This table collects calculated minimum direct gaps for 18 crystals of space group P3m1 that contain nitrogen, obtained with r2SCAN in GPAW. The mean atomic mass is taken from the formula, so it is not an output of the calculations.

| crystal | mean atomic mass (u) | minimum direct gap (eV) |
|---|---|---|
| AlB3P2N2 | 19 | 1.0 |
| TiAlCN | 25 | 1.0 |
| Sc5BN6 | 27 | 2.2 |
| ScAl2InN4 | 34 | 2.1 |
| YScAlN3 | 34 | 2.0 |
| Sc2InBN4 | 34 | 1.3 |
| Y3Al2BN6 | 35 | 2.3 |
| ScGaN2 | 36 | 2.7 |
| Al6As3P2N | 39 | 0.6 |
| LuAl3N4 | 39 | 3.4 |
| ScGa5N6 | 40 | 2.5 |
| YScGaN3 | 41 | 2.2 |
| LaScAlN3 | 42 | 0.9 |
| ZrZnN2 | 46 | 3.1 |
| In2BN3 | 47 | 0.5 |
| YScInN3 | 48 | 2.4 |
| YSc3In4N8 | 50 | 1.3 |
| AlIn2N3 | 50 | 0.7 |

Comparing the mean atomic mass with the minimum direct gap across the table reveals no clear pattern. LuAl3N4 has the largest minimum direct gap in the table, 3.4 eV, and In2BN3 has the smallest, 0.5 eV.